### Distance to the site's neighbours, change in volume per atom and substitution energy of arsenic-doped crystals that contain silicon: calculated values

Using the unnamed code and PBEsol, we determined the distance to the site's neighbours, change in volume per atom and substitution energy of 13 arsenic-doped crystals that contain silicon. The table summarizes these results.

| crystal | crystal structure | defect | mean distance to neighbours (Å) | change in volume (%) | substitution energy (eV) |
|---|---|---|---|---|---|
| SiSn | Cm | As-doped, cell of 32 atoms | 2.5346 | -1.345 | -0.02 |
| Zr3Ti3SiGe2 | P-62m | As-doped, cell of 54 atoms | 2.7768 | -0.156 | -0.92 |
| WSiGe | C2/m | As-doped, cell of 36 atoms | 2.6919 | 0.178 | 0.36 |
| LaSi | Pnma | As-doped, cell of 32 atoms | 2.6935 | 0.198 | -0.70 |
| ZrTiSi2 | Pmc2_1 | As-doped, cell of 32 atoms | 2.6651 | 0.312 | 0.25 |
| W2MoSi6 | C2/m | As-doped, cell of 45 atoms | 2.6417 | 0.476 | 1.15 |
| AlCo2Si2 | P-3m1 | As-doped, cell of 45 atoms | 2.5849 | 0.563 | 1.04 |
| BaSi2 | P4_332 | As-doped, cell of 24 atoms | 2.5561 | 1.028 | -0.25 |
| WSi2 | P6_222 | As-doped, cell of 27 atoms | 2.6542 | 1.123 | 1.85 |
| NiSi | P2_13 | As-doped, cell of 32 atoms | 2.5016 | 1.494 | 1.25 |
| Si3SnC4 | P3m1 | As-doped, −1.5% biaxial strain in the (0001) plane, cell of 32 atoms | 2.2217 | 1.947 | 3.33 |
| CoSi2 | fluorite | As-doped, cell of 24 atoms | 2.5503 | 4.453 | 2.81 |
| SiO2 | P4_2/mnm | As-doped, cell of 24 atoms | 1.9285 | 4.609 | 6.78 |

Crystals with a larger change in volume per atom mostly showed a higher substitution energy as well. One deviation concerned As-doped BaSi2 and As-doped WSiGe. Although As-doped BaSi2 had the larger change in volume per atom, with 1.028 % against 0.178 %, its substitution energy (-0.25 eV) was lower than that of As-doped WSiGe (0.36 eV). As-doped LaSi and As-doped SiSn also departed from the trend. Although the change in volume per atom of As-doped LaSi (0.198 %) was larger than that of As-doped SiSn (-1.345 %), the substitution energy of As-doped LaSi was lower, at -0.70 eV compared with -0.02 eV.